Survey of crystals that contain tungsten: band gaps

Calculations with LDA in VASP give the band gaps of the 8 crystals that contain tungsten listed below. Before these calculations, all structures were relaxed with a different method, PBE+D3(BJ). The mean atomic mass in the table follows from the formula alone and needs no calculation.

| crystal | structure | mean atomic mass (u) | band gap (eV) |
|---|---|---|---|
| W3MoSe12 | P4 | 99.70 | 0.2 |
| WSe3 | P-42_1m | 105.19 | 0.0 |
| W3MoSe2S6 | Cm | 83.15 | 0.8 |
| WSeS | R3m | 98.29 | 0.8 |
| VWTe2S2 | P-6m2 | 92.35 | 0.0 |
| W2Se3S | P-3m1 | 106.11 | 0.6 |
| W3MoSe4S4 | P3m1 | 90.97 | 0.7 |
| HfW3S8 | P-6m2 | 82.21 | 0.0 |

In this table, the mean atomic mass and the band gap show no clear relation. WSe3 and W2Se3S have nearly the same mean atomic mass, 105.19 u and 106.11 u, but clearly different band gaps: 0.0 eV and 0.6 eV.

As a rule, LDA gives band gaps below the measured ones.